Computed work function and density of states near the Fermi level for films that contain silicon

The work function and density of states near the Fermi level shown here for 9 films that contain silicon were not measured but calculated, with WC as implemented in GPAW. These calculations were performed on structures relaxed in advance with LDA.

| crystal | crystal structure | film | work function (eV) | DOS within 0.2 eV of the Fermi level (states/eV per atom) |
|---|---|---|---|---|
| BaSi2(11-20) | – | 10 Å, Ba at the surface | 3.15 | 0.31 |
| ZnSiAsP(11-20) | R3m | 5.7 Å | 5.26 | 0.32 |
| Ba3Sr2Si10(11-20) | – | 10 Å, Sr at the surface | 3.56 | 0.34 |
| Ba3La2Si10(11-20) | – | 10 Å, La at the surface | 3.87 | 0.45 |
| Ba3Sc2Si10(11-20) | – | 10 Å, Sc at the surface | 4.67 | 0.50 |
| TiVSi4(010) | Amm2 | 6.9 Å | 4.52 | 0.50 |
| MoSiGe(110) | I4mm | 6.8 Å | 4.27 | 0.70 |
| ZrVSi2(100) | Pmn2_1 | 7.3 Å | 3.99 | 0.85 |
| TiSiGe(010) | Fdd2 | 6.4 Å | 3.99 | 0.97 |

- Of the crystals in the table, TiSiGe(010) had the highest density of states near the Fermi level, at 0.97 states/eV per atom, and BaSi2(11-20) the lowest, at 0.31 states/eV per atom.
- Within this set of crystals, the density of states near the Fermi level and the work function showed no clear connection.
- Averaged over the 4 crystals that contain barium, the density of states near the Fermi level was 0.40 states/eV per atom, compared with 0.67 states/eV per atom for the remaining crystals.